# Comparing minimum direct gap and mean nearest-neighbour distance across crystals of three elements

We used VASP with HSEsol to calculate the minimum direct gap and mean nearest-neighbour distance of 10 crystals of three elements. The table shows what came out. We did not need any calculation for the mean atomic mass, because it comes straight from the formula.

<table>
<tr><th>crystal</th><th>structure</th><th>minimum direct gap (eV)</th><th>mean atomic mass (u)</th><th>mean nearest-neighbour distance (Å)</th></tr>
<tr><td>Zn3HgSe4</td><td>P-4m2</td><td>1.45</td><td>89</td><td>2.468</td></tr>
<tr><td>TiNiGe</td><td>half-Heusler</td><td>1.85</td><td>60</td><td>2.406</td></tr>
<tr><td>ZnBeS2</td><td>Pmc2_1</td><td>4.44</td><td>35</td><td>2.152</td></tr>
<tr><td>Pb2SeS</td><td>P-4m2</td><td>1.30</td><td>131</td><td>2.857</td></tr>
<tr><td>YGaO3</td><td>R3c</td><td>5.93</td><td>41</td><td>1.986</td></tr>
<tr><td>GaAuS2</td><td>I-42d</td><td>1.01</td><td>83</td><td>2.328</td></tr>
<tr><td>CaMg3Se4</td><td>Cm</td><td>3.42</td><td>54</td><td>2.581</td></tr>
<tr><td>GaCuSe2</td><td>I-42d</td><td>1.41</td><td>73</td><td>2.401</td></tr>
<tr><td>GaCuS2</td><td>I-42d</td><td>2.24</td><td>49</td><td>2.276</td></tr>
<tr><td>AlGaO3</td><td>R3c</td><td>6.14</td><td>29</td><td>1.867</td></tr>
</table>

Crystals with a larger mean nearest-neighbour distance mostly also have a higher mean atomic mass. One case that goes against this is CaMg3Se4 compared with GaAuS2. With a mean nearest-neighbour distance of 2.581 Å against 2.328 Å, CaMg3Se4 has the larger mean nearest-neighbour distance, but its mean atomic mass of 54 u is lower than the 83 u of GaAuS2. Pb2SeS comes out with the largest mean nearest-neighbour distance in the table, 2.857 Å, while AlGaO3 has the smallest, 1.867 Å.